Maximum zone-centre phonon frequency without LO shift, density and mean nearest-neighbour distance of crystals that contain nickel

Calculated maximum zone-centre phonon frequency without LO shift, density and mean nearest-neighbour distance of 6 crystals that contain nickel. Method revPBE, program GPAW 26.7.0. With revPBE, volumes usually come out a little above measured values, and densities a little below.

| crystal | structure | max. phonon at Γ, no LO shift (cm⁻¹) | density (g/cm³) | mean nearest-neighbour distance (Å) |
|---|---|---|---|---|
| NiH | rock salt | 491 | 7.568 | 1.871 |
| TiNiSi | half-Heusler | 325 | 5.077 | 2.427 |
| TaNiSi | half-Heusler | 294 | 9.633 | 2.466 |
| NbNiSi | half-Heusler | 292 | 6.473 | 2.465 |
| ZrNiSn | half-Heusler | 218 | 7.585 | 2.673 |
| HfNiSn | half-Heusler | 218 | 10.161 | 2.663 |

Crystals with a larger mean nearest-neighbour distance mostly have a higher density. For TiNiSi the mean nearest-neighbour distance is larger than for NiH (2.427 Å, 1.871 Å), but the density is lower (5.077 g/cm³, 7.568 g/cm³).